Surface energy, net spin moment per atom and work function of films with (001) faces

Listed here are 8 films with (001) faces together with their surface energy, net spin moment per atom and work function, each obtained from a PBEsol calculation in the unnamed code.

\begin{tabular}{lrrrrr}
\hline
crystal & crystal structure & film & surface energy (J/m²) & net moment per atom (μB) & work function (eV) \\
\hline
NbMnSi2(001) & P2\_1 & 14.3 Å & 1.996 & 0.1 & 3.6 \\
CrB(001) & Cmcm & 11.6 Å & 4.331 & 0.2 & 4.8 \\
FeGe(001) & P2\_13 & 4.6 Å & 1.472 & 1.0 & 4.6 \\
Co3Ni2Pt(001) & I4\_1/amd & 21.0 Å & 2.880 & 1.2 & 4.8 \\
Co(001) & fcc & 3.5 Å & 2.912 & 1.8 & 4.8 \\
Fe2Ni(001) & I4/mmm & 16.6 Å & 2.969 & 1.9 & 4.8 \\
FeCo2(001) & Cmcm & 8.1 Å & 2.407 & 1.9 & 5.1 \\
FeCo(001) & Imma & 15.9 Å & 2.648 & 2.2 & 5.0 \\
\hline
\end{tabular}

As a rule, though with some exceptions, the crystals with the larger net spin moments per atom also have the larger work functions. FeGe(001) goes against this trend. Its net spin moment per atom is larger than that of CrB(001), 1.0 μB against 0.2 μB. Yet its work function is smaller, 4.6 eV against 4.8 eV. Among these crystals, FeCo2(001) has the largest work function, at 5.1 eV, and NbMnSi2(001) the smallest, at 3.6 eV. For the 4 crystals in the table that contain cobalt, the mean work function comes to 4.9 eV. The remaining crystals have a mean of 4.5 eV.